**Results for films with (110) faces: surface energy, net spin moment per atom, density of states near the Fermi level and work function**

The following table holds surface energy, net spin moment per atom, density of states near the Fermi level and work function of 13 films with (110) faces, as computed with PBE in VASP.

```json
[
  {"crystal": "BeCo(110)", "crystal structure": "CsCl type", "film": "7.3 Å", "surface energy (J/m²)": 2.73, "net moment per atom (μB)": 0.33, "DOS within 0.2 eV of the Fermi level (states/eV per atom)": 1.045, "work function (eV)": 4.95},
  {"crystal": "CoNi2Cu3(110)", "crystal structure": "Pmmm", "film": "8.2 Å", "surface energy (J/m²)": 1.64, "net moment per atom (μB)": 0.47, "DOS within 0.2 eV of the Fermi level (states/eV per atom)": 0.939, "work function (eV)": 4.88},
  {"crystal": "FeRu(110)", "crystal structure": "CsCl type", "film": "6.3 Å", "surface energy (J/m²)": 2.36, "net moment per atom (μB)": 1.60, "DOS within 0.2 eV of the Fermi level (states/eV per atom)": 1.434, "work function (eV)": 4.85},
  {"crystal": "Cr3Se4(110)", "crystal structure": "C2/m", "film": "7.0 Å", "surface energy (J/m²)": 0.55, "net moment per atom (μB)": 1.43, "DOS within 0.2 eV of the Fermi level (states/eV per atom)": 0.408, "work function (eV)": 4.84},
  {"crystal": "FeCo(110)", "crystal structure": "CsCl type", "film": "16.1 Å", "surface energy (J/m²)": 2.27, "net moment per atom (μB)": 2.26, "DOS within 0.2 eV of the Fermi level (states/eV per atom)": 0.656, "work function (eV)": 4.81},
  {"crystal": "Fe2CoNi(110)", "crystal structure": "P4/mmm", "film": "4.1 Å", "surface energy (J/m²)": 1.89, "net moment per atom (μB)": 2.06, "DOS within 0.2 eV of the Fermi level (states/eV per atom)": 0.759, "work function (eV)": 4.74},
  {"crystal": "MnCo2Ni(110)", "crystal structure": "Pmm2", "film": "6.1 Å", "surface energy (J/m²)": 1.95, "net moment per atom (μB)": 1.88, "DOS within 0.2 eV of the Fermi level (states/eV per atom)": 1.253, "work function (eV)": 4.70},
  {"crystal": "FeNi2(110)", "crystal structure": "I4/mmm", "film": "5.3 Å", "surface energy (J/m²)": 2.28, "net moment per atom (μB)": 1.39, "DOS within 0.2 eV of the Fermi level (states/eV per atom)": 1.177, "work function (eV)": 4.70},
  {"crystal": "Fe4Ni3(110)", "crystal structure": "C2/m", "film": "3.9 Å", "surface energy (J/m²)": 2.10, "net moment per atom (μB)": 1.90, "DOS within 0.2 eV of the Fermi level (states/eV per atom)": 1.079, "work function (eV)": 4.64},
  {"crystal": "TiCoCu2(110)", "crystal structure": "Pmmm", "film": "6.5 Å", "surface energy (J/m²)": 1.63, "net moment per atom (μB)": 0.23, "DOS within 0.2 eV of the Fermi level (states/eV per atom)": 0.951, "work function (eV)": 4.43},
  {"crystal": "MnSb4(110)", "crystal structure": "C2/m", "film": "3.9 Å", "surface energy (J/m²)": 0.54, "net moment per atom (μB)": 0.79, "DOS within 0.2 eV of the Fermi level (states/eV per atom)": 0.568, "work function (eV)": 4.33},
  {"crystal": "MnCrTe2(110)", "crystal structure": "P4/mmm", "film": "8.6 Å", "surface energy (J/m²)": 0.30, "net moment per atom (μB)": 2.18, "DOS within 0.2 eV of the Fermi level (states/eV per atom)": 0.510, "work function (eV)": 4.08},
  {"crystal": "Fe4Co(110)", "crystal structure": "I4/m", "film": "4.5 Å", "surface energy (J/m²)": 2.59, "net moment per atom (μB)": 2.63, "DOS within 0.2 eV of the Fermi level (states/eV per atom)": 1.183, "work function (eV)": 4.04}
]
```

For the density of states near the Fermi level, FeRu(110) leads the table with 1.434 states/eV per atom, and Cr3Se4(110) comes last with 0.408 states/eV per atom. The surface energy and the density of states near the Fermi level tend to rise together here: a higher surface energy usually comes with a higher density of states near the Fermi level. Not every pair follows the pattern. For BeCo(110) and MnCo2Ni(110), the surface energies are 2.73 J/m² and 1.95 J/m², so BeCo(110) has the higher surface energy, yet the densities of states near the Fermi level are 1.045 states/eV per atom and 1.253 states/eV per atom, and the density of states near the Fermi level of BeCo(110) is the lower one. The surface energy hardly separates FeCo(110) (2.27 J/m²) from FeNi2(110) (2.28 J/m²). The density of states near the Fermi level does, with 0.656 states/eV per atom against 1.177 states/eV per atom.